## Point defects in crystals that contain tantalum: change in volume per atom, distance to the site's neighbours and maximum gap near the Fermi level

Each row holds one of 8 point defects in crystals that contain tantalum, together with its change in volume per atom, distance to the site's neighbours and maximum gap near the Fermi level. The values come from PBEsol calculations run in VASP 6.6.1.

```
crystal,crystal structure,defect,change in volume (%),mean distance to neighbours (Å),max. gap near the Fermi level (eV)
TaNbO5,P2_1/m,"Mo-doped, cell of 28 atoms",-0.735,1.9440,1.36
KNaTaNbO6,Pmmm,"Ti-doped, cell of 40 atoms",-0.555,1.9752,1.81
Li2TaSbO6,R3,"Mo-doped, cell of 40 atoms",-0.364,1.9577,2.35
Ta2O5,Cmmm,5% N,-0.148,1.9888,1.09
LuYTa2O8,C2,"Nb-doped, cell of 24 atoms",-0.077,1.8978,3.65
NaLiTa2O6,R3,"Nb-doped, cell of 40 atoms",-0.030,1.9890,3.23
Cs3TaO8,I-42m,"F-doped, cell of 24 atoms",3.621,2.0176,2.15
Sr2TaAlO6,Fm-3m,"S-doped, cell of 40 atoms",3.646,2.2304,3.03
```

On the whole, distance to the site's neighbours follows change in volume per atom: where the change in volume per atom is larger, the distance to the site's neighbours tends to be larger. For Nb-doped LuYTa2O8 and Ti-doped KNaTaNbO6 the tendency is reversed: change in volume per atom -0.077 % against -0.555 %, distance to the site's neighbours 1.8978 Å against 1.9752 Å, so Nb-doped LuYTa2O8 has the larger change in volume per atom but the smaller distance to the site's neighbours. At the top end of the distance to the site's neighbours range stands S-doped Sr2TaAlO6 with 2.2304 Å. The bottom end is Nb-doped LuYTa2O8 with 1.8978 Å.